**Band gap and volume per atom across a set of crystals of space group I4_1md that contain tin**

Using VASP 6.6.1 with PBEsol, the band gap and volume per atom were calculated for 8 crystals of space group I4_1md that contain tin. The table below shows what came out. The column with the mean atomic mass is different from the others, because it depends only on the formula and not on any calculation.

| crystal | band gap (eV) | volume per atom (Å³) | mean atomic mass (u) |
|---|---|---|---|
| CeAlSn | 0.00 | 24.84 | 95 |
| ZrSnO4 | 2.23 | 12.53 | 46 |
| WSnO4 | 0.00 | 12.41 | 61 |
| HfSnO4 | 2.23 | 12.32 | 60 |
| IrSnO4 | 0.00 | 11.45 | 62 |
| TiSnO4 | 1.66 | 11.31 | 38 |
| GeSnO4 | 1.04 | 10.84 | 43 |
| SnSiO4 | 2.35 | 10.04 | 35 |

As a rule, crystals with a larger volume per atom also have a higher mean atomic mass, though the rule does not hold in every case. We can see an exception when we compare ZrSnO4 with IrSnO4. ZrSnO4 has the larger volume per atom (12.53 Å³ against 11.45 Å³), and yet its mean atomic mass of 46 u is lower than the 62 u of IrSnO4. The volume per atom spans a range from 10.04 Å³ for SnSiO4 up to 24.84 Å³ for CeAlSn. These are the smallest and largest values in the table. Keep in mind that PBEsol usually gives band gaps that are smaller than measured band gaps.